# Computed minimum direct gaps for crystals that contain oxygen

For 6 crystals that contain oxygen, the minimum direct gaps given below were obtained from LDA calculations carried out in Elk. The calculations were performed on structures relaxed beforehand with r2SCAN. Of the quantities in the table, the mean atomic mass alone is fixed by the formula and is not a calculated result.

```
crystal                    mean atomic mass (u)  minimum direct gap (eV)
K2Na2I2O (I4/mmm)                          56.3                     1.34
BeO (zinc blende)                          12.5                     7.55
Cs2O (R-3m)                                93.9                     1.36
YScO3 (P6_3/mmc)                           36.4                     3.11
Sr2TiO4 (I4/mmm)                           41.0                     2.10
PbTiO3 (cubic perovskite)                  60.6                     1.57
```

The minimum direct gap ranges from 1.34 eV for K2Na2I2O to 7.55 eV for BeO. Mean atomic mass and minimum direct gap are negatively correlated in this set: crystals whose mean atomic mass is higher mostly have a smaller minimum direct gap. Compared with K2Na2I2O, Cs2O combines a higher mean atomic mass (93.9 u versus 56.3 u) with a larger minimum direct gap (1.36 eV versus 1.34 eV), contrary to the tendency stated above.